# Crystals of space group P4/mmm that contain nickel: formation energy, band gap on the k-point mesh and maximum atomic spin moment

PBE+U calculations in VASP gave the formation energy, band gap on the k-point mesh and maximum atomic spin moment listed here for 16 crystals of space group P4/mmm that contain nickel. A gap below 0.1 eV counts as zero.

\begin{tabular}{lrrr}
\hline
crystal & formation energy (eV/atom) & gap on the k-point mesh (eV) & max. spin moment of an atom (μB) \\
\hline
Eu2In8Ni & -0.303 & 0.00 & 6.7 \\
CaLaNi2O5 & -2.231 & 0.00 & 1.6 \\
K4NiCuF8 & -2.657 & 0.00 & 1.9 \\
Gd4Al16Ni3 & -0.464 & 0.00 & 6.9 \\
SrYNi2O5 & -2.325 & 0.00 & 1.6 \\
Cs4NiCuF8 & -2.608 & 0.19 & 1.9 \\
Mg6MnNiO8 & -2.696 & 1.33 & 4.6 \\
Na3CdNi2F9 & -2.523 & 2.41 & 1.9 \\
MgNi4O5 & -1.593 & 2.56 & 1.8 \\
LiNi5O5F & -1.537 & 3.25 & 1.8 \\
K2ZnNiF6 & -2.750 & 4.14 & 1.8 \\
Rb2KNi3F9 & -2.645 & 4.59 & 1.9 \\
K3MgNi2F9 & -2.969 & 4.70 & 1.9 \\
Cs2MgNiF6 & -3.009 & 5.11 & 1.8 \\
RbKNi2F6 & -2.656 & 5.69 & 1.8 \\
K2MgNiF6 & -3.122 & 5.93 & 1.8 \\
\hline
\end{tabular}

In most pairs of crystals, the one with the higher formation energy has the smaller band gap on the k-point mesh. The trend fails for LiNi5O5F against K4NiCuF8. With the higher formation energy (-1.537 eV/atom against -2.657 eV/atom), LiNi5O5F has the larger band gap on the k-point mesh (3.25 eV against 0.00 eV). For the 10 crystals that contain fluorine, the band gap on the k-point mesh averages 3.60 eV. For the others it averages 0.65 eV. These calculations do not show whether all of these crystals can be made. Some exist only on paper.